### Band gap and lattice parameter c for a set of crystals of space group I4_1/a

PBE calculations in SIESTA give the band gap and lattice parameter c of the 10 crystals of space group I4_1/a listed here.

| crystal | band gap (eV) | c (Å) |
|---|---|---|
| NbAlO4 | 2.82 | 10.301 |
| YNbO4 | 3.70 | 11.103 |
| SrMoO4 | 3.53 | 12.205 |
| SrWO4 | 4.28 | 12.113 |
| TaAlO4 | 3.52 | 10.222 |
| BiAsO4 | 2.46 | 11.975 |
| LaNbO4 | 4.04 | 11.753 |
| KTcO4 | 3.23 | 13.020 |
| CaWO4 | 3.96 | 11.499 |
| BaWO4 | 4.58 | 12.965 |

Sorting by lattice parameter c leaves the band gap without any clear pattern. BaWO4 has the largest band gap, 4.58 eV, and BiAsO4 the smallest, 2.46 eV.